This table holds the shear modulus, maximum zone-centre phonon frequency without LO shift and elastic constant C44 for 15 crystals that contain hydrogen. None of it is measured: the numbers were computed with MACE-MPA-0, using MACE. No calculation is needed for the mean atomic mass: it follows from the chemical formula.

```
crystal,structure,shear modulus (GPa),"max. phonon at Γ, no LO shift (cm⁻¹)",C44 (GPa),mean atomic mass (u)
NiH,rock salt,59.33,425,75.90,29.9
KH,rock salt,11.78,483,10.82,20.1
NaH,rock salt,16.47,495,18.73,12.0
CsH,rock salt,9.04,506,6.72,67.0
Ca8Sb4H2O,I4/mmm,30.78,1042,24.20,55.0
LaCeH6,R-3m,45.18,1059,38.88,35.6
Cs2ScInH6,Fm-3m,19.34,1147,16.19,43.2
SrCeH6,R-3m,50.24,1171,45.83,29.2
Ca4AlGa3Si4H4,P3m1,38.48,1206,42.46,32.1
ZrVH4,R-3m,47.07,1320,43.16,24.4
LiMgH2,P4/mmm,23.78,1502,22.72,8.3
FePb2H6,Fm-3m,6.41,1642,2.17,52.9
Ca2OsH6,Fm-3m,41.15,1913,40.01,30.7
VHI,P6_3/mmc,5.58,1986,1.78,59.6
Na3NbH6O7,R3,18.85,3187,19.60,16.5
```

No crystal in the table has an elastic constant C44 above that of NiH (75.90 GPa) or below that of VHI (1.78 GPa). There is a rough trend in the table: a higher elastic constant C44 mostly comes with a higher shear modulus. Take Ca4AlGa3Si4H4 (elastic constant C44 42.46 GPa, shear modulus 38.48 GPa) and LaCeH6 (elastic constant C44 38.88 GPa, shear modulus 45.18 GPa). The first has the higher elastic constant C44, but its shear modulus is lower, which goes against the trend.